## Values of band gaps in crystals that contain tin

The table covers 11 crystals that contain tin. Their band gaps were obtained from calculations with mBJ in VASP 6.6.1. Geometries were taken from a prior relaxation with PBE. The column for mean atomic mass is derived from the formula alone.

| crystal | mean atomic mass (u) | band gap (eV) |
|---|---|---|
| Sn2PbS3 (P-3m1) | 90.13 | 0.4 |
| ZnIn6SnN8 (P3m1) | 61.57 | 0.4 |
| Cs2CdSnI6 (P4/m) | 125.83 | 1.3 |
| CsRbCdSnI6 (Pm) | 121.09 | 1.4 |
| SnPbO3 (Amm2) | 74.78 | 1.9 |
| GeSnO4 (P2_1/c) | 42.56 | 2.5 |
| SnO2 (I4_1/amd) | 50.24 | 2.8 |
| Sn4BiSb3O14 (R-3m) | 57.87 | 3.0 |
| Sr2ZrSnO6 (Amm2) | 48.12 | 3.5 |
| SrTiSnPbO6 (F-43m) | 55.74 | 3.7 |
| Zn2SiSnO6 (R3) | 37.35 | 3.9 |

- Splitting the table into the 7 crystals that contain oxygen and the rest gives mean band gaps of 3.0 eV and 0.9 eV.
- Where the band gap is larger, the mean atomic mass is usually lower.
- Compare SrTiSnPbO6 and GeSnO4: band gap 3.7 eV and 2.5 eV, mean atomic mass 55.74 u and 42.56 u. Despite the larger band gap, SrTiSnPbO6 has the higher mean atomic mass.